Results for crystals of space group Imm2 that contain arsenic: volume per atom and density

We ran MACE-MPA-0+D3(BJ) calculations in MACE 0.3.16 for 16 crystals of space group Imm2 that contain arsenic, and the table shows the resulting volume per atom and density. The mean atomic mass column needs no calculation of its own, since the formula fixes it.

| crystal | volume per atom (Å³) | density (g/cm³) | mean atomic mass (u) |
|---|---|---|---|
| GaIn4As4N | 24.35 | 5.746 | 84 |
| Ga3SbAs2 | 24.63 | 5.402 | 80 |
| In3SbAsP | 29.61 | 5.347 | 95 |
| GaIn4As4P | 26.94 | 5.299 | 86 |
| AlIn4As5 | 27.36 | 5.224 | 86 |
| Ga2InAs2P | 23.85 | 5.049 | 73 |
| GaIn2AsP2 | 24.85 | 4.858 | 73 |
| In5AsP4 | 26.43 | 4.855 | 77 |
| GaIn3AsP3 | 25.08 | 4.817 | 73 |
| Al2GaSbAs2 | 24.47 | 4.471 | 66 |
| AlGa2As2P | 21.90 | 4.388 | 58 |
| Al2GaAs3 | 22.82 | 4.226 | 58 |
| Al4GaAs5 | 22.80 | 4.022 | 55 |
| Al3SbAs2 | 24.44 | 3.993 | 59 |
| Al2InAsP2 | 22.66 | 3.733 | 51 |
| Al3As2P | 21.83 | 3.318 | 44 |

At the upper end of the density range is GaIn4As4N, with 5.746 g/cm³. At the lower end is Al3As2P, with 3.318 g/cm³. Crystals with a higher mean atomic mass tend to have a higher density as well, though not in every case. The trend does not hold for AlIn4As5 and Ga3SbAs2. AlIn4As5 has a higher mean atomic mass than Ga3SbAs2 (86 u and 80 u). Its density of 5.224 g/cm³ is still lower than the 5.402 g/cm³ of Ga3SbAs2. The atoms in AlIn4As5 take up 27.36 Å³ each and those in Ga3SbAs2 take up 24.63 Å³. That difference is what makes AlIn4As5 less dense, even with its heavier atoms. Grouping the rows helps here: the crystals that contain aluminium, 8 in all, have a mean density of 4.172 g/cm³, and the others have a mean of 5.172 g/cm³.